This table holds Drude plasma energy, Fermi velocity, product of resistivity and mean free path and density of states near the Fermi level of 7 crystals with the fcc structure, each computed with WC using FLEUR MaX-R8.1. Structures were relaxed beforehand with PBE.

| crystal | Drude plasma energy (eV) | mean Fermi velocity (×10⁵ m/s) | resistivity × mean free path (×10⁻¹⁶ Ω m²) | DOS within 0.2 eV of the Fermi level (states/eV per atom) |
|---|---|---|---|---|
| Ag | 8.9 | 13.9 | 8.703 | 0.3 |
| Cu | 8.9 | 10.7 | 6.763 | 0.3 |
| Li | 6.7 | 8.0 | 9.380 | 0.5 |
| Ir | 10.4 | 7.6 | 3.747 | 1.0 |
| Ru | 10.4 | 6.6 | 3.562 | 1.1 |
| Co | 7.4 | 3.7 | 4.572 | 1.2 |
| Pd | 7.0 | 2.8 | 4.310 | 2.2 |

In most cases a higher density of states near the Fermi level comes with a lower Fermi velocity. Ag has the highest Fermi velocity (13.9 ×10⁵ m/s), Pd the lowest (2.8 ×10⁵ m/s).